Summary of ionisation energy, band gap and electron affinity for films that contain silicon

The following table contains calculated values of the ionisation energy, band gap and electron affinity for 7 films that contain silicon. The calculations were performed in VASP 6.6.1 with PBE.

| crystal | crystal structure | film | ionisation energy (eV) | band gap (eV) | electron affinity (eV) |
|---|---|---|---|---|---|
| SiGeO4(001) | P2_1 | 7.1 Å | 8.06 | 2.69 | 5.4 |
| SiO2(100) | P4_32_12 | 10.2 Å | 7.14 | 2.21 | 4.9 |
| MgSiO3(001) | Pnma | 4.8 Å | 6.01 | 3.28 | 2.7 |
| SiC(10-10) | P6_3mc | 8.1 Å, H-capped | 5.02 | 2.75 | 2.3 |
| Si2Sn(11-20) | P3m1 | 8.3 Å, H-capped | 4.68 | 1.23 | 3.5 |
| SiGe(10-10) | wurtzite | 6.8 Å, H-capped | 4.58 | 1.07 | 3.5 |
| Si3Ge(010) | Cc | 10.1 Å, H-capped | 4.23 | 0.27 | 4.0 |

At 3.28 eV, the band gap of MgSiO3(001) is the largest in this set. That of Si3Ge(010), at 0.27 eV, is the smallest. The data indicate that ionisation energy and band gap tend to increase together. A higher ionisation energy is mostly accompanied by a larger band gap. This does not hold for SiGeO4(001) and MgSiO3(001). The ionisation energy is 8.06 eV for SiGeO4(001) and 6.01 eV for MgSiO3(001), whereas the band gap is 2.69 eV for SiGeO4(001) and 3.28 eV for MgSiO3(001), so that the band gap of SiGeO4(001) is smaller. The 3 crystals that contain oxygen have a mean band gap of 2.73 eV, compared with 1.33 eV for the remaining crystals.